For 19 crystals that contain tungsten, the table gives the density and c-axis Drude plasma energy as calculated with PBEsol in VASP. Unlike the other columns, the mean atomic mass is not calculated but taken from the formula.

| crystal | structure | density (g/cm³) | mean atomic mass (u) | c-axis Drude plasma energy (eV) |
|---|---|---|---|---|
| TaAl4W | P4/mmm | 8.36 | 79 | 3.6 |
| AlWCO | P3m1 | 8.58 | 60 | 2.9 |
| TaWMoP3 | P-6 | 10.47 | 92 | 4.1 |
| TaWMoP3 | R3 | 10.48 | 92 | 6.0 |
| TiWC | R3m | 10.85 | 81 | 3.4 |
| NbWCN | P3m1 | 11.93 | 76 | 1.7 |
| TiAlPtW | P4mm | 12.52 | 113 | 2.7 |
| VWN | P4/nmm | 12.62 | 83 | 2.5 |
| TaWMoN3 | P3m1 | 13.59 | 84 | 5.0 |
| WMoN | I4_1md | 13.72 | 98 | 5.0 |
| W2Mo3 | I4/mmm | 14.05 | 131 | 7.9 |
| Ta2WMo3 | P4/mmm | 14.34 | 139 | 7.0 |
| Nb2W3 | I4/mmm | 15.01 | 147 | 6.8 |
| HfWN2 | P-6m2 | 15.05 | 98 | 0.9 |
| TiTaW2 | P4mm | 15.32 | 149 | 6.0 |
| TiW3 | R-3m | 15.98 | 150 | 7.1 |
| TaNbW2 | P4mm | 16.13 | 160 | 7.4 |
| RhW | P4/mmm | 16.45 | 143 | 6.8 |
| TaW | P4/mmm | 17.89 | 182 | 6.1 |

W2Mo3 has the highest c-axis Drude plasma energy in the table, 7.9 eV, and HfWN2 the lowest, 0.9 eV. A higher c-axis Drude plasma energy mostly goes with a higher mean atomic mass in this table. The tendency does not hold for TaAl4W and HfWN2: TaAl4W has the higher c-axis Drude plasma energy, 3.6 eV against 0.9 eV, but a lower mean atomic mass, 79 u against 98 u. Grouping the crystals helps here: the 3 that contain carbon have a mean c-axis Drude plasma energy of 2.7 eV, the rest a mean of 5.3 eV. The c-axis Drude plasma energy of TaWMoP3 (R3) (6.0 eV) is close to that of TaW (6.1 eV). Their mean atomic mass, however, differs clearly: 92 u for TaWMoP3 (R3), 182 u for TaW.